The table holds 15 crystals that contain iron. It lists their maximum zone-centre phonon frequency without LO shift and Debye temperature. LAMMPS was used to compute these with EAM. The column for mean atomic mass needs no calculation. It follows directly from the formula.

```
crystal       structure  max. phonon at Γ, no LO shift (cm⁻¹)  mean atomic mass (u)  elastic Debye temperature (K)
Fe2Co3Cu3         P-4m2                                   293                    60                          355.1
Fe2Pd              C2/c                                   243                    73                          312.1
Fe3CoNi4Pd4        Pmm2                                   262                    74                          325.7
Fe5Ni4Pt           Pmmm                                   291                    71                          324.5
Fe6CoNi            Amm2                                   315                    57                          429.5
Fe12PdPt3        I4/mmm                                   265                    85                          271.0
FeNiCuPd           Pmm2                                   267                    71                          303.8
Fe2Ni2AuPt3        Pmm2                                   239                   126                          256.4
Fe2PdPt5         I4/mmm                                   225                   149                          289.6
Fe2Ni9Pt           Cmmm                                   312                    70                          394.3
Fe5Co4Ni         P4/mmm                                   286                    57                          406.9
FeCo6Pt7         P4/mmm                                   244                   127                          285.9
Fe2CoNi            Pmmm                                   297                    57                          349.8
Fe3Ni4Pd2Pt3       Pmm2                                   277                   100                          289.8
FeAuPd6          P4/mmm                                   214                   111                          269.6
```

Crystals with a higher Debye temperature mostly have a lower mean atomic mass. This is a tendency, not a strict rule. An exception: Fe2PdPt5 has a Debye temperature of 289.6 K, above the 269.6 K of FeAuPd6. Its mean atomic mass, 149 u, is higher than the 111 u of FeAuPd6.

Not all of these crystals are known to be makeable. Calculations like these cannot decide that. Some exist only on paper.